**On the defect formation energy and maximum gap near the Fermi level of hydrogen interstitials in crystals that contain oxygen**

The table lists defect formation energy and maximum gap near the Fermi level for 8 hydrogen interstitials in crystals that contain oxygen, calculated with PBEsol in VASP 6.6.1.

| crystal | crystal structure | defect | defect formation energy (eV) | max. gap near the Fermi level (eV) |
|---|---|---|---|---|
| VSO5 | P4/n | H interstitial, cell of 29 atoms | -0.158 | 2.0 |
| TiSi3O8 | C2/m | H interstitial, cell of 37 atoms | 0.815 | 2.0 |
| InGaZnO4 | R3m | H interstitial, cell of 29 atoms | 0.940 | 1.1 |
| LiTaO3 | R3c | H interstitial, cell of 41 atoms | 1.169 | 3.4 |
| Si2GeSnO8 | Imm2 | H interstitial, cell of 37 atoms | 1.942 | 2.5 |
| AlGa2InO6 | R3 | H interstitial, cell of 41 atoms | 1.945 | 2.5 |
| LiNbO3 | R-3 | H interstitial, cell of 41 atoms | 1.062 | 3.1 |
| ScGaO3 | P6_3/mmc | H interstitial, cell of 31 atoms | 1.019 | 2.1 |

With 1.945 eV, the H interstitial in AlGa2InO6 tops the table in defect formation energy. At the bottom is the H interstitial in VSO5, with -0.158 eV. A higher defect formation energy mostly goes with a larger maximum gap near the Fermi level. One case against the tendency is the H interstitial in AlGa2InO6 versus the H interstitial in LiTaO3: defect formation energy 1.945 eV against 1.169 eV, but maximum gap near the Fermi level 2.5 eV against 3.4 eV, so the maximum gap near the Fermi level of the H interstitial in AlGa2InO6 is smaller.

The energies given are for neutral defects and for exchange of atoms with the pure elements.